I ran LDA calculations in Quantum ESPRESSO for 10 point defects in crystals that contain nitrogen and collected their distance to the site's neighbours and change in volume per atom in the table below.

| crystal | crystal structure | defect | mean distance to neighbours (Å) | change in volume (%) |
|---|---|---|---|---|
| TaV2N3 | P-6m2 | 16.7% O | 2.09 | 0.607 |
| NbN | I4_1md | 10% Ge | 2.38 | 5.994 |
| AlGaIn4N6 | P3m1 | 6.25% Sn | 2.06 | 0.386 |
| LaSc3N | Pm-3m | 25% O | 2.29 | −0.115 |
| Al2PN | P3m1 | Ge-doped, cell of 36 atoms | 2.36 | 3.852 |
| MoN | P6_3/mmc | 25% W | 2.11 | 0.654 |
| B2PN | P-4m2 | 25% Si | 2.04 | 12.211 |
| Sc2AlN3 | Cmcm | Ga-doped, cell of 24 atoms | 2.18 | 0.782 |
| GaInN2 | P3m1 | Si-doped, +0.75% biaxial strain in the (0001) plane, cell of 36 atoms | 2.34 | 2.717 |
| Al5Ga3N8 | Cm | Ge-doped, cell of 32 atoms | 1.95 | 1.151 |

The distance to the site's neighbours and the change in volume per atom do not appear to be related in any clear way here. The distance to the site's neighbours ranges from 1.95 Å for Ge-doped Al5Ga3N8 to 2.38 Å for NbN with 10% Ge.